Calculated density of states near the Fermi level, lattice parameter c and volume per atom of crystals of the WC type

This table gives density of states near the Fermi level, lattice parameter c and volume per atom for 10 crystals of the WC type. They were computed in GPAW at the PW91 level. The mean atomic mass is not a calculated result but follows from the formula.

```
crystal  mean atomic mass (u)  DOS within 0.2 eV of the Fermi level (states/eV per atom)   c (Å)  volume per atom (Å³)
CrC                      32.0                                                        0.3  2.6209                 8.307
MoN                      55.0                                                        0.6  2.8466                10.156
NbN                      53.5                                                        0.1  2.8746                10.866
TaN                      97.5                                                        0.0  2.8974                10.921
WN                       98.9                                                        0.5  2.8982                10.324
CoCu                     61.2                                                        1.0  4.2625                11.549
CuPt                    129.3                                                        0.4  4.3589                14.107
MgCd                     68.4                                                        0.3  4.7494                21.981
ZnCd                     88.9                                                        0.3  5.2526                19.106
InCd                    113.6                                                        0.4  5.4842                25.306
```

The largest volume per atom in the table belongs to InCd, at 25.306 Å³, and the smallest to CrC, at 8.307 Å³. Crystals with a larger volume per atom mostly have a larger lattice parameter c as well. NbN departs from this pattern relative to WN. Its volume per atom is larger, 10.866 Å³ against 10.324 Å³, while its lattice parameter c is smaller, 2.8746 Å against 2.8982 Å.